Worked example with crystals of two elements: density of states near the Fermi level and maximum atomic spin moment

Below you will find 13 crystals of two elements. Their density of states near the Fermi level and maximum atomic spin moment were calculated with LAK, and VASP 6.6.1 was the program used.

| crystal | DOS within 0.2 eV of the Fermi level (states/eV per atom) | max. spin moment of an atom (μB) |
|---|---|---|
| GaCo (P6/mmm) | 0.420 | 1.780 |
| AlNi3 (Cu3Au type) | 0.441 | 0.422 |
| AlCo (P6/mmm) | 0.466 | 1.712 |
| FePt3 (Cu3Au type) | 0.508 | 3.612 |
| FeCo3 (Cu3Au type) | 0.541 | 3.041 |
| Fe2Ni (antifluorite) | 0.646 | 3.195 |
| LaNi5 (P6/mmm) | 0.695 | 0.609 |
| Mn3Pt (Cu3Au type) | 0.697 | 4.051 |
| Ni3Pt (P2/m) | 0.816 | 0.949 |
| CoRu3 (Pmm2) | 0.916 | 2.010 |
| Ni3Pt (Cu3Au type) | 1.129 | 0.999 |
| Ni2H (R-3m) | 1.188 | 0.584 |
| CoNi3 (Cu3Au type) | 1.428 | 2.110 |

Comparing maximum atomic spin moment and density of states near the Fermi level in this table, no clear relation between the two appears. Among these crystals, Mn3Pt has the largest maximum atomic spin moment (4.051 μB). The smallest value, 0.422 μB, is found for AlNi3. Here is another way to group the data. Taking only the 3 crystals that contain iron, the mean maximum atomic spin moment is 3.283 μB. All the others give 1.523 μB.